## Films that contain scandium: band gap and mean nearest-neighbour distance

Here we collect 15 films that contain scandium and list their band gap and mean nearest-neighbour distance. All values were calculated with PBE, using VASP 6.6.1.

| crystal | crystal structure | film | band gap (eV) | mean nearest-neighbour distance (Å) |
|---|---|---|---|---|
| Mg2Sc3Ag5(110) | – | 12 Å, Mg at the surface | 0.000 | 2.90 |
| ScCoTe(110) | half-Heusler | 6.4 Å | 0.000 | 2.52 |
| Sc3In2N5(110) | I4/mmm | 9.2 Å | 0.674 | 2.22 |
| Sc2AlIn2N5(010) | Imm2 | 6.8 Å | 1.169 | 2.19 |
| YSc4N5(001) | I4/m | 4.6 Å | 0.583 | 2.15 |
| YScAlN3(001) | – | 13 Å, Y at the surface | 0.183 | 2.10 |
| ScInCdO4(11-20) | R3m | 7.0 Å | 1.498 | 2.09 |
| ScInN2(11-20) | – | 7 Å, Sc at the surface | 1.286 | 2.07 |
| ScAl2InN4(11-20) | R-3m | 4.6 Å | 0.000 | 2.04 |
| ScAlInN3(100) | – | 10 Å, Sc at the surface | 1.396 | 1.98 |
| Sc2Al3N5(11-20) | – | 8 Å, Sc at the surface | 1.919 | 1.93 |
| ScVC2(10-10) | R-3m | 5.3 Å | 0.000 | 1.90 |
| ScAl2Ga3N6(10-10) | P31m | 4.9 Å | 1.649 | 1.87 |
| ScAsO4(110) | I4_1/amd | 7.2 Å | 3.103 | 1.79 |
| Sc2Si2O7(110) | C2/m | 10.2 Å | 4.054 | 1.72 |

The largest mean nearest-neighbour distance in the table belongs to Mg2Sc3Ag5(110), at 2.90 Å, and the smallest to Sc2Si2O7(110), at 1.72 Å. In most cases, going to a crystal with a larger band gap brings a smaller mean nearest-neighbour distance. Sc2AlIn2N5(010) and ScVC2(10-10) run against this: Sc2AlIn2N5(010) has the larger band gap (1.169 eV against 0.000 eV), yet its mean nearest-neighbour distance is larger (2.19 Å against 1.90 Å).